Crystals that contain ruthenium compared by density and mean nearest-neighbour distance

Using PET-OMAD-S in UPET, we computed the density and mean nearest-neighbour distance of 19 crystals that contain ruthenium. The table summarizes what came out. The mean atomic mass follows from the formula, so it does not depend on the method used.

| crystal | density (g/cm³) | mean nearest-neighbour distance (Å) | mean atomic mass (u) |
|---|---|---|---|
| RuSi (NiAs type) | 7.72 | 2.4088 | 65 |
| BaRuO3 (P6_3/mmc) | 7.18 | 2.1571 | 57 |
| Zr2NbRu3Si3 (Amm2) | 8.05 | 2.5382 | 74 |
| GaRu (Pnma) | 9.84 | 2.5110 | 85 |
| Ru3W (P6_3/mmc) | 14.59 | 2.6746 | 122 |
| AlAgRuW (F-43m) | 11.68 | 2.6863 | 105 |
| TiNb2Ru3 (P4/mmm) | 9.91 | 2.6736 | 89 |
| AlGaRu2 (Heusler) | 9.37 | 2.5815 | 75 |
| NaCu3Ru2S6 (C2/m) | 4.41 | 2.2123 | 51 |
| RuO2 (Pa-3) | 7.90 | 1.9730 | 44 |
| IrRu (R-3m) | 17.78 | 2.6848 | 147 |
| AgRu (R-3m) | 11.69 | 2.7049 | 104 |
| TiAl2Ru3 (P-3m1) | 8.32 | 2.5850 | 68 |
| PdRu (P-6m2) | 12.37 | 2.6503 | 104 |
| NiRu (R-3m) | 11.01 | 2.5553 | 80 |
| Ta3Ru (P4/mmm) | 16.18 | 2.7653 | 161 |
| CoIr2RuSi8 (P2/m) | 7.38 | 2.3531 | 64 |
| InRu2Pb3 (Fmmm) | 11.39 | 2.8043 | 156 |
| Ru2SiGe (P-3m1) | 9.75 | 2.5093 | 76 |

Sorting by mean nearest-neighbour distance and by mean atomic mass gives broadly similar orders, since crystals with a larger mean nearest-neighbour distance tend to have a higher mean atomic mass. A counterexample: TiAl2Ru3 (mean nearest-neighbour distance 2.5850 Å, mean atomic mass 68 u) and GaRu (mean nearest-neighbour distance 2.5110 Å, mean atomic mass 85 u). The mean nearest-neighbour distance of TiAl2Ru3 is larger, yet its mean atomic mass is lower. TiNb2Ru3 and IrRu are close in mean nearest-neighbour distance, at 2.6736 Å and 2.6848 Å, while their mean atomic mass differs noticeably: 89 u for TiNb2Ru3, 147 u for IrRu.